Table of band gaps for crystals of space group P-6m2

The band gaps shown here for 7 crystals of space group P-6m2 come from revTPSS calculations run in VASP. All geometries were relaxed with rev-vdW-DF2 first, and the values here were calculated on those. The mean atomic mass isn't a calculated result. It follows directly from the formula.

| crystal | band gap (eV) | mean atomic mass (u) |
|---|---|---|
| AlBN2 | 2.0 | 16 |
| WMoS4 | 0.9 | 68 |
| WMoSe4 | 0.9 | 99 |
| WMoTe4 | 0.7 | 132 |
| WMoO4 | 0.4 | 57 |
| TaWTe2Se2 | 0.0 | 130 |
| TaSnTe4 | 0.0 | 135 |

On average, the band gap is 0.2 eV for the 3 crystals that contain tellurium and 1.1 eV for the rest. In most cases, the crystals with a larger band gap show a lower mean atomic mass. WMoSe4 and WMoO4 go against the trend. With 0.9 eV against 0.4 eV, WMoSe4 has the larger band gap, yet its mean atomic mass of 99 u is higher than the 57 u of WMoO4.